Calculated work function and density of states near the Fermi level of films with (110) faces

The following table contains the work function and density of states near the Fermi level of 8 films with (110) faces. None of the values are measured. They were obtained from calculations with r2SCAN in VASP. The atomic positions and cell shapes were optimized in advance with another method, PBEsol.

```json
[
  {"crystal": "LiMg2Pt(110)", "crystal structure": "Heusler", "film": "4.5 Å", "work function (eV)": 3.572, "DOS within 0.2 eV of the Fermi level (states/eV per atom)": 0.5},
  {"crystal": "Ta(110)", "crystal structure": "bcc", "film": "18.6 Å", "work function (eV)": 4.864, "DOS within 0.2 eV of the Fermi level (states/eV per atom)": 1.2},
  {"crystal": "CaHg(110)", "crystal structure": "–", "film": "10 Å, Hg at the surface", "work function (eV)": 3.254, "DOS within 0.2 eV of the Fermi level (states/eV per atom)": 0.7},
  {"crystal": "Al5CoNi4(110)", "crystal structure": "P4/mmm", "film": "4.0 Å", "work function (eV)": 4.815, "DOS within 0.2 eV of the Fermi level (states/eV per atom)": 0.8},
  {"crystal": "V(110)", "crystal structure": "bcc", "film": "12.6 Å", "work function (eV)": 4.899, "DOS within 0.2 eV of the Fermi level (states/eV per atom)": 1.5},
  {"crystal": "LuH2(110)", "crystal structure": "fluorite", "film": "8.8 Å", "work function (eV)": 1.726, "DOS within 0.2 eV of the Fermi level (states/eV per atom)": 0.2},
  {"crystal": "Al2CoCu(110)", "crystal structure": "P4/mmm", "film": "4.0 Å", "work function (eV)": 4.735, "DOS within 0.2 eV of the Fermi level (states/eV per atom)": 0.8},
  {"crystal": "Zr2HfN3(110)", "crystal structure": "I4/mmm", "film": "6.8 Å", "work function (eV)": 1.995, "DOS within 0.2 eV of the Fermi level (states/eV per atom)": 0.3}
]
```

In this set, V(110) stands at the top in work function, with 4.899 eV, and LuH2(110) at the bottom, with 1.726 eV. In general, the work function is larger where the density of states near the Fermi level is higher, with some exceptions. A case that does not fit is that of CaHg(110) and LiMg2Pt(110). The density of states near the Fermi level is 0.7 states/eV per atom for CaHg(110) and 0.5 states/eV per atom for LiMg2Pt(110), and the work function is 3.254 eV and 3.572 eV, so the crystal with the higher density of states near the Fermi level here has the smaller work function.